We calculated the maximum atomic spin moment and gap between filled and empty levels of 13 point defects in crystals that contain oxygen with PBE+U, using SIESTA. The results are collected in the table. We did not relax the structures again. They had been relaxed earlier with PBEsol.

\begin{tabular}{lrrrr}
\hline
crystal & crystal structure & defect & max. spin moment of an atom (μB) & gap between filled and empty levels (eV) \\
\hline
BaTiB2O6 & R-3 & V-doped, cell of 40 atoms & 1.0 & 1.86 \\
Mn2BiSbO6 & R3 & Mn vacancy (site 1 of 2), cell of 29 atoms & 4.3 & 0.08 \\
Fe3PO7 & R3m & O vacancy (2-fold site), cell of 32 atoms & 4.3 & 0.00 \\
SrCrO4 & P2\_1/c & Y-doped, cell of 24 atoms & 0.8 & 0.00 \\
ZnWO4 & F-43m & 25\% V & 0.3 & 0.00 \\
NbVO5 & Cc & 10\% N & 0.7 & 0.61 \\
LaAuO2 & R-3m & 25\% Ni & 0.9 & 0.00 \\
Li2WO4 & spinel & V-doped, cell of 28 atoms & 0.2 & 0.00 \\
InFe3O6 & R3 & Fe vacancy (site 2 of 3), cell of 39 atoms & 4.2 & 0.56 \\
CuCrO2 & C2/m & Pb-doped, cell of 32 atoms & 2.8 & 0.36 \\
NiO & R-3m & Fe-doped, cell of 28 atoms & 3.5 & 0.00 \\
TiO2 & I4\_1/amd & 25\% V, +0.75\% biaxial strain in the (001) plane & 1.0 & 1.75 \\
MgTi2P2O10 & P2\_1/c & Ti interstitial, cell of 31 atoms & 0.7 & 0.00 \\
\hline
\end{tabular}

No clear trend linked the gap between filled and empty levels to the maximum atomic spin moment in this set of crystals.